The table lists 6 point defects in crystals that contain selenium with their maximum gap near the Fermi level, distance to the site's neighbours and maximum atomic spin moment. All values were calculated with r2SCAN in VASP 6.6.1.

| crystal | crystal structure | defect | max. gap near the Fermi level (eV) | mean distance to neighbours (Å) | max. spin moment of an atom (μB) |
|---|---|---|---|---|---|
| Ag3SeNO3 | R3c | P-doped, cell of 32 atoms | 0.86 | 1.57 | 0.22 |
| Na3AsSe3 | R3c | Ge-doped, cell of 28 atoms | 0.78 | 2.39 | 0.22 |
| BeCd3SeS3 | R3m | As-doped, cell of 32 atoms | 1.36 | 2.26 | 0.25 |
| MoSeS | – | 12.5% Cl, sheet | 1.02 | 2.58 | 0.69 |
| MoSe2 | – | 25% V, sheet | 0.73 | 2.49 | 0.75 |
| Cr2CdSe4 | spinel | 12.5% Ti | 0.36 | 2.61 | 3.21 |

The distance to the site's neighbours ranges from 1.57 Å for P-doped Ag3SeNO3 to 2.61 Å for Cr2CdSe4 with 12.5% Ti. In most cases, a crystal with a larger maximum atomic spin moment also has a larger distance to the site's neighbours. This is a tendency, not a law. Among the departures from this tendency is As-doped BeCd3SeS3. Its maximum atomic spin moment of 0.25 μB exceeds the 0.22 μB of Ge-doped Na3AsSe3, whereas its distance to the site's neighbours (2.26 Å) is smaller than the 2.39 Å found for Ge-doped Na3AsSe3.